**Crystals of space group P-6m2: mean nearest-neighbour distance, formation energy and density of states near the Fermi level**

The following table covers 8 crystals of space group P-6m2. The mean nearest-neighbour distance, formation energy and density of states near the Fermi level given there were calculated in Quantum ESPRESSO with PBEsol. The mean atomic mass in the table is not a result of the calculations. It follows directly from the formula.

```
crystal    mean nearest-neighbour distance (Å)  formation energy (eV/atom)  DOS within 0.2 eV of the Fermi level (states/eV per atom)  mean atomic mass (u)
CdSiN2                                   2.119                        0.57                                                        0.4                 42.13
HfAlWC                                   2.335                       -0.41                                                        0.5                100.33
Ga5Hg                                    2.927                        0.05                                                        0.4                 91.53
Ti4AlPbC2                                2.316                       -0.71                                                        0.3                 56.21
Mg2MoN2F                                 2.003                       -1.24                                                        0.3                 31.93
TaCrN2                                   2.098                       -0.88                                                        0.6                 65.24
ScTi6Mo                                  2.848                        0.10                                                        1.3                 53.51
Li2NbCuO4                                1.957                       -1.75                                                        0.3                 29.29
```

Crystals with a higher formation energy tend, on the whole, to have a larger mean nearest-neighbour distance as well. An exception can be seen in CdSiN2, whose formation energy (0.57 eV/atom) is higher than that of HfAlWC (-0.41 eV/atom), while its mean nearest-neighbour distance (2.119 Å) is smaller than that of HfAlWC (2.335 Å). The largest mean nearest-neighbour distance belongs to Ga5Hg (2.927 Å), and the smallest mean nearest-neighbour distance to Li2NbCuO4 (1.957 Å). Whether each of these crystals can be made is not something these calculations reveal, and a number of them exist only on paper.